### Crystals that contain tantalum and their mean nearest-neighbour distance, elastic constant C44, elastic constant C33 and formation energy

The mean nearest-neighbour distance, elastic constant C44, elastic constant C33 and formation energy in this table came from MACE-MPA-0 calculations run in MACE, one for each of the 9 crystals that contain tantalum.

\begin{tabular}{lrrrrr}
\hline
crystal & structure & mean nearest-neighbour distance (Å) & C44 (GPa) & C33 (GPa) & formation energy (eV/atom) \\
\hline
TaWGe2 & P4/mmm & 2.57 & 10 & 368.8 & 0.476 \\
Ta3W4 & I4mm & 2.71 & 25 & 376.6 & 0.274 \\
TaWMoN3 & R3 & 2.19 & 176 & 809.7 & -0.534 \\
TiTaN2 & P-6 & 2.05 & 100 & 521.5 & -1.248 \\
Zr2Ta3C2N3 & I4mm & 2.21 & 60 & 529.8 & -1.073 \\
TiTaMo2 & P4mm & 2.75 & 46 & 291.4 & -0.085 \\
TaNbCo4 & R-3m & 2.52 & 72 & 350.9 & -0.192 \\
ZrTaSi2 & P4/mmm & 2.61 & 39 & 368.2 & -0.408 \\
Ta2Ag & CdI2 type & 2.70 & 30 & 277.4 & 0.366 \\
\hline
\end{tabular}

On the whole, mean nearest-neighbour distance and elastic constant C33 pulled in opposite directions here. Where the mean nearest-neighbour distance was larger, the elastic constant C33 was mostly lower. Ta3W4 and TaNbCo4 were among the cases that broke the trend. With 2.71 Å, Ta3W4 had a mean nearest-neighbour distance that was larger than the 2.52 Å of TaNbCo4, and still its elastic constant C33 of 376.6 GPa was higher than the 350.9 GPa of TaNbCo4. The mean nearest-neighbour distance alone did not settle the elastic constant C33. TaWMoN3 at 2.19 Å and Zr2Ta3C2N3 at 2.21 Å were close in mean nearest-neighbour distance, yet their elastic constants C33 were 809.7 GPa and 529.8 GPa.